### Calculated mean nearest-neighbour distance and formation energy of crystals that contain cobalt

For 7 crystals that contain cobalt we have calculated the mean nearest-neighbour distance and formation energy with PBEsol, using VASP, and the results are collected in the following table. The mean atomic mass in the table is not a result of the calculations. It follows directly from the formula.

```
crystal              mean nearest-neighbour distance (Å)  mean atomic mass (u)  formation energy (eV/atom)
CoNiPt (P3m1)                                       2.48                   104                       0.014
CoRh3 (Cu3Au type)                                  2.63                    92                       0.063
Al4Co (I4/m)                                        2.64                    33                      -0.169
Ti3Al4Co3Cu2 (C222)                                 2.51                    46                      -0.169
Mn3FeCo4P4 (Pm)                                     2.21                    48                      -0.705
Co4Ni3W (P-4m2)                                     2.46                    74                      -0.009
TaNb2CoRu8 (Cm)                                     2.68                   103                      -0.143
```

The mean atomic mass tends to follow the formation energy. Crystals whose formation energy is higher mostly show a higher mean atomic mass, though not in every case. One departure from the rule is found in Al4Co, whose formation energy of -0.169 eV/atom is higher than the -0.705 eV/atom of Mn3FeCo4P4, while its mean atomic mass of 33 u is lower than the 48 u of Mn3FeCo4P4. The highest formation energy in the table belongs to CoRh3 (0.063 eV/atom), the lowest to Mn3FeCo4P4 (-0.705 eV/atom).